**Ionisation energy and surface energy of films that contain copper**

Here are 15 films that contain copper with their ionisation energy and surface energy, all calculated with r2SCAN in the unnamed plane-wave code.

```
crystal           crystal structure    film  ionisation energy (eV)  surface energy (J/m²)
Cs2CuAuO2(010)                 C2/m   8.7 Å                     2.5                   0.26
Cu2GeS3(100)                   Imm2   7.5 Å                     5.3                   0.40
Cu2SiS3(110)                 Cmc2_1  10.9 Å                     5.5                   0.45
CuSbS2(100)                    Pnma  12.0 Å                     5.1                   0.48
CaCu2S2(11-20)                P-3m1   3.8 Å                     4.1                   0.61
Al2CuAgTe4(100)               I-42m   6.1 Å                     5.3                   0.74
AlInCu2O4(10-10)              P-3m1   5.3 Å                     4.9                   0.75
CuP2(110)                    P2_1/c   3.5 Å                     5.0                   0.84
GaCuO2(100)                  Pna2_1   8.0 Å                     5.3                   0.87
Cu2O(311)                     Pn-3m   3.8 Å                     5.0                   0.94
SrCu2O3(100)                   Pmmn   8.0 Å                     4.3                   0.96
InCuO2(11-20)                  R-3m   9.9 Å                     4.5                   1.07
CaCuP(11-20)               P6_3/mmc   4.0 Å                     3.8                   1.16
AlCu2BS4(100)                   I-4  10.1 Å                     5.8                   1.20
CuScO2(11-20)                  R-3m   8.0 Å                     4.2                   1.23
```

Between the ionisation energy and the surface energy, this table shows no clear relation. The surface energy ranges from 0.26 J/m² for Cs2CuAuO2(010) up to 1.23 J/m² for CuScO2(11-20).